Table of electron affinity, band gap and ionisation energy, single layers

Below are 15 single layers. For each, electron affinity, band gap and ionisation energy were calculated with PBEsol+D3(BJ), using GPAW.

```json
[
  {"crystal": "BSb", "electron affinity (eV)": 4.239, "band gap (eV)": 0.3, "ionisation energy (eV)": 4.6},
  {"crystal": "P", "electron affinity (eV)": 4.292, "band gap (eV)": 0.5, "ionisation energy (eV)": 4.8},
  {"crystal": "BAs", "electron affinity (eV)": 4.216, "band gap (eV)": 0.7, "ionisation energy (eV)": 5.0},
  {"crystal": "BiSbTeSe2", "electron affinity (eV)": 4.587, "band gap (eV)": 0.9, "ionisation energy (eV)": 5.5},
  {"crystal": "In2NCl", "electron affinity (eV)": 4.396, "band gap (eV)": 1.2, "ionisation energy (eV)": 5.6},
  {"crystal": "Sn3Se2S4", "electron affinity (eV)": 5.148, "band gap (eV)": 1.2, "ionisation energy (eV)": 6.4},
  {"crystal": "GaSe", "electron affinity (eV)": 3.610, "band gap (eV)": 2.3, "ionisation energy (eV)": 5.9},
  {"crystal": "CdI2", "electron affinity (eV)": 3.774, "band gap (eV)": 2.4, "ionisation energy (eV)": 6.2},
  {"crystal": "BiI3", "electron affinity (eV)": 3.827, "band gap (eV)": 2.5, "ionisation energy (eV)": 6.4},
  {"crystal": "BiBr3", "electron affinity (eV)": 4.123, "band gap (eV)": 2.9, "ionisation energy (eV)": 7.0},
  {"crystal": "CdBr2", "electron affinity (eV)": 3.736, "band gap (eV)": 3.3, "ionisation energy (eV)": 7.1},
  {"crystal": "CaH2O2", "electron affinity (eV)": 1.112, "band gap (eV)": 3.7, "ionisation energy (eV)": 4.9},
  {"crystal": "CdCl2", "electron affinity (eV)": 3.825, "band gap (eV)": 4.0, "ionisation energy (eV)": 7.8},
  {"crystal": "BN", "electron affinity (eV)": 1.243, "band gap (eV)": 4.7, "ionisation energy (eV)": 5.9},
  {"crystal": "BeCl2", "electron affinity (eV)": 1.721, "band gap (eV)": 5.8, "ionisation energy (eV)": 7.5}
]
```

CdCl2 has the highest ionisation energy in the table, 7.8 eV. The lowest ionisation energy belongs to BSb, with 4.6 eV. Crystals with a larger band gap mostly have a higher ionisation energy as well. CaH2O2 and Sn3Se2S4 break the trend. The band gap is larger for CaH2O2 (3.7 eV) than for Sn3Se2S4 (1.2 eV). The ionisation energy is lower for CaH2O2 (4.9 eV) than for Sn3Se2S4 (6.4 eV). BN and BiBr3 form a further exception. BN has the larger band gap (4.7 eV, with 2.9 eV for BiBr3). Its ionisation energy is nevertheless lower (5.9 eV, with 7.0 eV for BiBr3). For the 3 crystals that contain cadmium, the ionisation energy averages 7.0 eV. For the remaining crystals it averages 5.8 eV.